Consider the following 10 crystals of space group Pm that contain nitrogen. Their lattice parameter b and volume per atom were calculated using VASP at the PBE+D3(BJ) level, and the results are given in the table. The mean atomic mass listed here is fixed by the formula and is not part of the computed data.

\begin{tabular}{lrrr}
\hline
crystal & b (Å) & mean atomic mass (u) & volume per atom (Å³) \\
\hline
Al3B5N8 & 2.67 & 15 & 9.7 \\
AlB7P2N6 & 2.56 & 16 & 11.7 \\
AlB7As2N6 & 2.56 & 21 & 12.2 \\
AlInB6P4N4 & 3.03 & 24 & 12.9 \\
AlB7Sb2N6 & 2.60 & 27 & 13.1 \\
NbAlBr2N2 & 3.26 & 51 & 17.3 \\
Hf2Ti2BrN4Cl3 & 3.39 & 58 & 18.4 \\
HfTiBrN2Cl & 3.42 & 62 & 18.7 \\
Hf2Ti2Br3N4Cl & 3.44 & 65 & 19.2 \\
AlInSbN & 3.21 & 69 & 19.8 \\
\hline
\end{tabular}

Splitting the table, the mean lattice parameter b is 2.68 Å for the 5 crystals that contain boron and 3.34 Å for the remaining ones. Crystals with a larger volume per atom tend, on the whole, to have a larger lattice parameter b as well. This does not hold for every pair. Although the volume per atom of AlB7As2N6 (12.2 Å³) is larger than that of Al3B5N8 (9.7 Å³), the lattice parameter b of AlB7As2N6 is smaller: 2.56 Å against 2.67 Å.